The degree of spin polarisation near the Fermi level, maximum atomic spin moment and density of states near the Fermi level of 9 crystals that contain manganese in this table come from r2SCAN calculations in the unnamed plane-wave code. The atomic mass column is taken from the chemical formula alone.

\begin{tabular}{lrrrrr}
\hline
crystal & structure & mean atomic mass (u) & degree of spin polarisation (\%) & max. spin moment of an atom (μB) & DOS within 0.2 eV of the Fermi level (states/eV per atom) \\
\hline
SrMn2BiO6 & I4mm & 50.2 & 100.0 & 2.946 & 0.11 \\
MnCu3Se2S2 & Cmm2 & 58.5 & 96.2 & 2.737 & 0.33 \\
MnCuAgSnSe4 & I-4 & 82.6 & 72.2 & 4.423 & 0.04 \\
MnZn3 & Cu3Au type & 62.8 & 43.9 & 3.582 & 0.48 \\
Ta2MnCrW2 & C2/m & 139.4 & 42.4 & 2.547 & 0.71 \\
Mn3Fe3Sn2 & P-6m2 & 71.2 & 32.4 & 3.664 & 0.57 \\
Mn2C & I4/mcm & 40.6 & 17.8 & 2.649 & 0.58 \\
Mn5Ni4Pt & P4/mmm & 70.5 & 12.3 & 3.903 & 0.33 \\
MnCuSb & half-Heusler & 80.1 & 3.5 & 4.245 & 0.32 \\
\hline
\end{tabular}

A lower density of states near the Fermi level is mostly found in crystals whose maximum atomic spin moment is larger. Mn3Fe3Sn2 does not fit this trend. Its maximum atomic spin moment is larger than that of MnCu3Se2S2 (3.664 μB against 2.737 μB), yet its density of states near the Fermi level is higher (0.57 states/eV per atom against 0.33 states/eV per atom). The 3 crystals that contain copper have a mean density of states near the Fermi level of 0.23 states/eV per atom, the others one of 0.46 states/eV per atom.

These results say nothing about whether every listed crystal can be made, and some have never existed outside of paper.